# The density and volume per atom of crystals of space group P4/mmm that contain chlorine from calculation

Here we turn to 12 crystals of space group P4/mmm that contain chlorine. Their density and volume per atom, as listed in the table, come from calculations with PBE performed in VASP. Strictly speaking, the mean atomic mass is not an outcome of the calculations but a consequence of the composition given by the formula.

| crystal | density (g/cm³) | volume per atom (Å³) | mean atomic mass (u) |
|---|---|---|---|
| NbCl | 6.44 | 16.55 | 64 |
| Hg3PdBr3Cl2 | 5.54 | 33.96 | 113 |
| Cd3Cl2 | 4.98 | 27.20 | 82 |
| AgPbCl4 | 4.81 | 26.28 | 76 |
| LaTlCl4 | 4.37 | 30.75 | 81 |
| CsCdCl2 | 4.28 | 30.65 | 79 |
| Cs2GeCl | 3.98 | 39.05 | 93 |
| ScCl | 3.82 | 17.48 | 40 |
| RuBrCl4 | 3.31 | 26.96 | 54 |
| Li2ICl | 3.24 | 22.58 | 44 |
| CaCl | 2.38 | 26.38 | 38 |
| Al2Cl | 2.28 | 21.67 | 30 |

A higher mean atomic mass generally goes along with a higher density in this table. Counter to this trend, the mean atomic mass of Cs2GeCl (93 u) is higher than that of NbCl (64 u), and yet the density of Cs2GeCl (3.98 g/cm³) is lower than that of NbCl (6.44 g/cm³). Cs2GeCl is the less dense of the two, even though its atoms are heavier than those of NbCl. The cause lies in the space they occupy: the volume per atom is 39.05 Å³ for Cs2GeCl, against 16.55 Å³ for NbCl. Since density is mean atomic mass over volume per atom, the extra room more than offsets the extra mass. Within this set, NbCl shows the highest density and Al2Cl the lowest.